# Calculated maximum atomic orbital moment and maximum atomic spin moment for a set of crystals that contain oxygen

Calculations with PBEsol+SOC in VASP provided the maximum atomic orbital moment and maximum atomic spin moment of the 7 crystals that contain oxygen collected in the following table. The atomic positions and cell shapes were taken from earlier relaxations carried out with PBEsol. Unlike the other quantities, the mean atomic mass is determined by the formula alone and was not calculated.

<table>
<tr><th>crystal</th><th>structure</th><th>max. orbital moment of an atom (μB)</th><th>max. spin moment of an atom (μB)</th><th>mean atomic mass (u)</th></tr>
<tr><td>SrReTeO6</td><td>P312</td><td>0.157</td><td>0.716</td><td>55</td></tr>
<tr><td>MgV2ZnO6</td><td>Amm2</td><td>0.024</td><td>1.007</td><td>29</td></tr>
<tr><td>La2MnCdO6</td><td>R-3</td><td>0.027</td><td>2.687</td><td>54</td></tr>
<tr><td>SrMnWO6</td><td>P312</td><td>0.023</td><td>2.700</td><td>47</td></tr>
<tr><td>AlFeO3</td><td>R3c</td><td>0.019</td><td>3.998</td><td>26</td></tr>
<tr><td>GdYSc2O6</td><td>Pmn2_1</td><td>0.017</td><td>6.739</td><td>43</td></tr>
<tr><td>GdY3Sc4O12</td><td>Pm</td><td>0.017</td><td>6.739</td><td>40</td></tr>
</table>

Crystals with a larger maximum atomic spin moment generally have a smaller maximum atomic orbital moment, although the relation is not strict. A counterexample is provided by La2MnCdO6 and MgV2ZnO6. With a maximum atomic spin moment of 2.687 μB, La2MnCdO6 exceeds the 1.007 μB of MgV2ZnO6 in this respect, yet its maximum atomic orbital moment is larger: 0.027 μB, as opposed to 0.024 μB for MgV2ZnO6.